# Minimum optical phonon frequency and minimum direct gap computed for crystals that contain germanium

Below are calculated values of the minimum optical phonon frequency and minimum direct gap for 6 crystals that contain germanium, obtained with HSE06 in the unnamed code.

```
crystal    structure  min. optical phonon at Γ (cm⁻¹)  minimum direct gap (eV)
GeO2          rutile                            173.0                    3.821
Ti2SiGeO8      I-4m2                            114.8                    4.459
TiZn2GeO6         R3                            110.7                    4.777
ZnGeP2         I-42d                             99.9                    2.065
CuGePS           R3m                             76.8                    0.651
MgGeAs2        I-42d                             76.5                    1.497
```

Of all the crystals listed, TiZn2GeO6 has the largest minimum direct gap (4.777 eV) and CuGePS the smallest (0.651 eV). As a rule, though not in every case, the crystals with a larger minimum direct gap are also those with a higher minimum optical phonon frequency. A counterexample is TiZn2GeO6, whose minimum direct gap (4.777 eV) is larger than that of GeO2 (3.821 eV) but whose minimum optical phonon frequency (110.7 cm⁻¹) is lower than the value for GeO2 (173.0 cm⁻¹). For the 3 crystals that contain oxygen, the mean minimum direct gap comes to 4.352 eV, and for the rest it comes to 1.404 eV.